Here are 11 films that contain aluminium. The work function and density of states near the Fermi level in each row come from BLYP calculations run in SIESTA 5.4.2. The crystal structures were relaxed beforehand with PBEsol, a different method from the one used here.

```
crystal        crystal structure    film  work function (eV)  DOS within 0.2 eV of the Fermi level (states/eV per atom)
Sc2ZnAl(110)             Heusler   4.7 Å                 2.5                                                       1.27
Al2CoNi(100)                Pmma   4.0 Å                 4.1                                                       0.76
AlW2(001)                   Fmmm  19.6 Å                 4.8                                                       0.72
AlPb(100)                   C2/m  10.6 Å                 3.3                                                       0.60
Al4Ni3(001)                 C2/m  13.6 Å                 3.7                                                       0.52
MgAl2Cu(001)                Cmcm  10.6 Å                 3.6                                                       0.47
Al6Ni5Pd(001)               C2/m  18.4 Å                 4.1                                                       0.44
ZrAl3(100)                I4/mmm  10.0 Å                 3.5                                                       0.42
AlGa(100)                   Cmmm  18.2 Å                 3.6                                                       0.41
Al2CuRu(110)              P4/mmm   6.4 Å                 4.2                                                       0.40
MgAl2(10-11)               P-3m1   5.1 Å                 3.1                                                       0.39
```

The density of states near the Fermi level ranges from 0.39 states/eV per atom for MgAl2(10-11) up to 1.27 states/eV per atom for Sc2ZnAl(110). No clear link between the work function and the density of states near the Fermi level shows up in these rows.